Density, formation energy and mean nearest-neighbour distance of crystals of space group Pmmm that contain oxygen

For 16 crystals of space group Pmmm that contain oxygen, the density, formation energy and mean nearest-neighbour distance were calculated with PBEsol using VASP. The results are collected in the following table. The mean atomic mass is obtained from the formula of each compound and is therefore not an outcome of the calculations.

| crystal | density (g/cm³) | formation energy (eV/atom) | mean nearest-neighbour distance (Å) | mean atomic mass (u) |
|---|---|---|---|---|
| BaSrHfPbO6 | 7.998 | -2.61 | 2.24 | 70.7 |
| BaSrZrHfO6 | 6.893 | -3.43 | 2.24 | 59.1 |
| BaZrSnPbO6 | 7.640 | -2.44 | 2.23 | 65.0 |
| InSnBrO3 | 6.325 | -1.10 | 2.12 | 60.2 |
| Fe3NiO4 | 6.369 | -0.81 | 2.11 | 36.3 |
| Ba2LaCo3O7 | 6.803 | -2.01 | 2.09 | 54.0 |
| HfTa2NbO8 | 8.854 | -2.88 | 2.03 | 63.4 |
| HfTiO4 | 7.048 | -3.34 | 2.00 | 48.4 |
| GeSnO4 | 6.489 | -1.70 | 1.95 | 42.6 |
| W3GeO8 | 9.680 | -1.85 | 1.94 | 62.7 |
| HfTiV2O8 | 5.968 | -2.84 | 1.94 | 38.0 |
| MnRuO4 | 6.245 | -1.44 | 1.90 | 36.7 |
| ZrSiO4 | 4.812 | -2.85 | 1.90 | 30.6 |
| MoTe3O12 | 5.091 | -1.07 | 1.89 | 41.9 |
| HfSiO4 | 7.244 | -2.96 | 1.89 | 45.1 |
| TiSiO4 | 4.220 | -2.89 | 1.84 | 23.3 |

The density ranges from 4.220 g/cm³ for TiSiO4 to 9.680 g/cm³ for W3GeO8. In general, the density is higher where the mean atomic mass is higher. A counterexample is provided by InSnBrO3 and HfSiO4. The former has the higher mean atomic mass, 60.2 u as opposed to 45.1 u, but the lower density, 6.325 g/cm³ as opposed to 7.244 g/cm³. The comparison between InSnBrO3 and HfSiO4 shows that atomic mass alone does not determine density. The atoms of InSnBrO3 occupy more volume, at 15.8 Å³ per atom as opposed to 10.3 Å³, and this is why InSnBrO3 is the less dense crystal despite its heavier atoms. The 3 crystals that contain silicon have a mean density of 5.425 g/cm³, compared with 7.031 g/cm³ for the remaining ones. These calculations do not establish that each of the crystals can be prepared, and some have so far been described only on paper.